On the maximum zone-centre phonon frequency without LO shift, volume per atom and formation energy of crystals that contain selenium

Set out below are the maximum zone-centre phonon frequency without LO shift, volume per atom and formation energy of 9 crystals that contain selenium. Every value was calculated with VASP, using r2SCAN+D3(BJ).

\begin{tabular}{lrrrr}
\hline
crystal & structure & max. phonon at Γ, no LO shift (cm⁻¹) & volume per atom (Å³) & formation energy (eV/atom) \\
\hline
SiSeS & P2/m & 527.3 & 19.83 & -0.54 \\
SiSe2 & CdI2 type & 473.6 & 21.47 & -0.39 \\
Al2TeSe & P-6m2 & 456.0 & 28.01 & -0.59 \\
ZrTiSe2S2 & P3m1 & 347.3 & 22.31 & -1.56 \\
ZrSnSe2S2 & P3m1 & 331.4 & 24.32 & -1.11 \\
La2SeCl2F2 & R-3m & 323.5 & 22.46 & -3.40 \\
GeSn2Se6 & P-31m & 267.3 & 25.25 & -0.34 \\
HfSe2 & CdI2 type & 223.0 & 25.08 & -1.57 \\
Sb4TeSe5 & Cm & 206.2 & 28.05 & -0.26 \\
\hline
\end{tabular}

A higher maximum zone-centre phonon frequency without LO shift tends to go with a smaller volume per atom in this table. Compare Al2TeSe with La2SeCl2F2: the maximum zone-centre phonon frequency without LO shift is higher for Al2TeSe (456.0 cm⁻¹, against 323.5 cm⁻¹), whereas the volume per atom is larger (28.01 Å³, against 22.46 Å³). The maximum zone-centre phonon frequency without LO shift ranges from 206.2 cm⁻¹ for Sb4TeSe5 to 527.3 cm⁻¹ for SiSeS.